# Mean nearest-neighbour distance, longitudinal speed of sound and Poisson's ratio across a set of crystals of space group Cm

The table below lists the mean nearest-neighbour distance, longitudinal speed of sound and Poisson's ratio of 16 crystals of space group Cm, all calculated with MACE-MPA-0 in MACE.

```
crystal      mean nearest-neighbour distance (Å)  longitudinal speed of sound (km/s)  Poisson's ratio
Ga3InN4                                   1.9816                               6.369             0.25
AlGa2InSe6                                2.4922                               3.692             0.32
AlGaInSb3                                 2.7125                               3.898             0.29
AlGaInP3                                  2.4176                               6.051             0.29
FeCoNi2B4                                 1.9500                               7.430             0.29
TaNb2VC2                                  2.1259                               6.035             0.35
Y2ScAlO6                                  1.9846                               5.863             0.30
NbWSi3Ge                                  2.6463                               6.895             0.22
AlGaInN3                                  1.9638                               7.004             0.27
TaVN                                      2.0357                               5.709             0.34
MnHgS2                                    2.4637                               3.437             0.38
ZnSiO3                                    1.7546                               5.932             0.30
Co2Ni3Cu                                  2.4552                               5.770             0.30
Ga3InSbAs3                                2.5317                               4.072             0.29
AlGaInAs3                                 2.5138                               4.530             0.31
CdPb3Te2Se2                               3.0504                               2.791             0.32
```

The longitudinal speed of sound is highest for FeCoNi2B4, at 7.430 km/s, and lowest for CdPb3Te2Se2, at 2.791 km/s. Compare the mean nearest-neighbour distance with the longitudinal speed of sound: where the first is larger, the second is usually lower. The tendency does not hold for NbWSi3Ge and TaVN. The mean nearest-neighbour distance of NbWSi3Ge is larger, 2.6463 Å against 2.0357 Å, but its longitudinal speed of sound, 6.895 km/s, is higher than that of TaVN, 5.709 km/s.